**Table of Fermi velocity, Poisson's ratio and heat capacity at 300 K for crystals with the fluorite structure**

This table contains calculated Fermi velocity, Poisson's ratio and heat capacity at 300 K for 8 crystals with the fluorite structure. Method: PBEsol. Code: Quantum ESPRESSO.

| crystal | mean Fermi velocity (×10⁵ m/s) | Poisson's ratio | isobaric heat capacity at 300 K (J/(K·mol of atoms)) |
|---|---|---|---|
| PdGe2 | 8.8 | 0.47 | 24.8 |
| SiPb2 | 8.0 | 0.44 | 25.1 |
| IrSn2 | 7.7 | 0.37 | 24.9 |
| CoSi2 | 7.6 | 0.34 | 21.5 |
| NiSi2 | 6.6 | 0.35 | 21.9 |
| NbH2 | 5.4 | 0.31 | 9.6 |
| LaH2 | 5.1 | 0.29 | 12.8 |
| VH2 | 3.6 | 0.28 | 9.0 |

- Of the crystals listed, PdGe2 has the highest Poisson's ratio (0.47) and VH2 the lowest (0.28).
- Crystals with a higher Fermi velocity tend to have a higher Poisson's ratio.
- The trend does not hold for CoSi2 relative to NiSi2: Fermi velocity 7.6 ×10⁵ m/s against 6.6 ×10⁵ m/s, Poisson's ratio 0.34 against 0.35. The crystal with the higher Fermi velocity thus has the lower Poisson's ratio.
- Crystals that contain hydrogen (3 in the table) average 0.29 in Poisson's ratio, against 0.39 for the others.